The table collects PBEsol results from VASP for the net spin moment per atom, density and formation energy of 8 crystals that contain thallium.

```
crystal	structure	net moment per atom (μB)	density (g/cm³)	formation energy (eV/atom)
Tl2NiSnTe4	I-42m	0.075	8.0	-0.0898
DyTl2CuCl6	Fm-3m	0.500	5.5	-1.3583
TlFe3Te3	P6_3/m	0.870	8.3	-0.1363
NaTlNiF4	I4mm	0.286	5.9	-1.9362
Mn2GaTlNi4	R-3m	1.007	10.1	-0.0641
SrEuTl4	P-6m2	1.172	9.9	-0.3946
TlFeNiTeS	C222_1	0.411	7.8	-0.2358
ErTlSe2	R-3m	0.700	8.0	-1.2935
```

- The data show a broad trend in which the net spin moment per atom is larger where the density is higher.
- Compared with DyTl2CuCl6, Tl2NiSnTe4 has a higher density (8.0 g/cm³ against 5.5 g/cm³) but a smaller net spin moment per atom (0.075 μB against 0.500 μB), contrary to the trend.
- Mn2GaTlNi4 has the highest density in the table (10.1 g/cm³), and DyTl2CuCl6 has the lowest density (5.5 g/cm³).